Calculated maximum zone-centre phonon frequency without LO shift and mean nearest-neighbour distance of crystals of space group C2/m

For 8 crystals of space group C2/m, the following table gives the maximum zone-centre phonon frequency without LO shift and mean nearest-neighbour distance as calculated with SevenNet-l3i5 in SevenNet.

```
crystal    max. phonon at Γ, no LO shift (cm⁻¹)  mean nearest-neighbour distance (Å)
CuIr                                        284                               2.4799
ScTaPb2S6                                   404                               2.5589
ThTi2O6                                     736                               1.9516
Sc5Al2P7                                    316                               2.5699
Lu2C2O7                                    1111                               1.5334
Al4Ni3                                      404                               2.3949
Tl6Br5Cl                                     84                               3.4371
Nb8Ag2O21                                   880                               2.0007
```

- Lu2C2O7 has the highest maximum zone-centre phonon frequency without LO shift in the table, 1111 cm⁻¹, and Tl6Br5Cl has the lowest, 84 cm⁻¹.
- The maximum zone-centre phonon frequency without LO shift and the mean nearest-neighbour distance largely run against each other: a higher maximum zone-centre phonon frequency without LO shift usually comes with a smaller mean nearest-neighbour distance.
- An exception is ScTaPb2S6: its maximum zone-centre phonon frequency without LO shift of 404 cm⁻¹ is higher than that of CuIr (284 cm⁻¹), while its mean nearest-neighbour distance of 2.5589 Å is larger than that of CuIr (2.4799 Å).
- The mean maximum zone-centre phonon frequency without LO shift is 909 cm⁻¹ among the 3 crystals that contain oxygen and 298 cm⁻¹ among the others.